## Computed effective hole mass, volume per atom, band gap and effective electron mass for a set of crystals that contain tantalum

For 7 crystals that contain tantalum, the effective hole mass, volume per atom, band gap and effective electron mass were calculated with r2SCAN using the unnamed plane-wave code. The results are given in the table below.

| crystal | hole mass (mₑ) | volume per atom (Å³) | band gap (eV) | electron mass (mₑ) |
|---|---|---|---|---|
| Sc2TaVO8 (I-4) | 2.249 | 10.689 | 2.8 | 3.42 |
| Sc2TaBiO8 (I-4) | 1.977 | 11.357 | 2.0 | 1.34 |
| Li2TaNbO6 (P4/m) | 1.724 | 11.328 | 2.5 | 0.48 |
| TaNbGa2O8 (I-42d) | 1.355 | 12.125 | 2.5 | 0.60 |
| LaTaO4 (Pbca) | 0.914 | 13.855 | 3.2 | 0.59 |
| Ca2TaN3 (C2/m) | 0.548 | 12.847 | 1.2 | 0.37 |
| SrTaNO2 (I4/mcm) | 0.370 | 12.945 | 1.2 | 0.48 |

A tendency was seen for the effective hole mass to be larger in crystals with a larger effective electron mass. Compared with Li2TaNbO6, LaTaO4 had a larger effective electron mass (0.59 mₑ against 0.48 mₑ) but a smaller effective hole mass (0.914 mₑ against 1.724 mₑ), contrary to the trend. The effective electron mass was largest for Sc2TaVO8 (3.42 mₑ) and smallest for Ca2TaN3 (0.37 mₑ).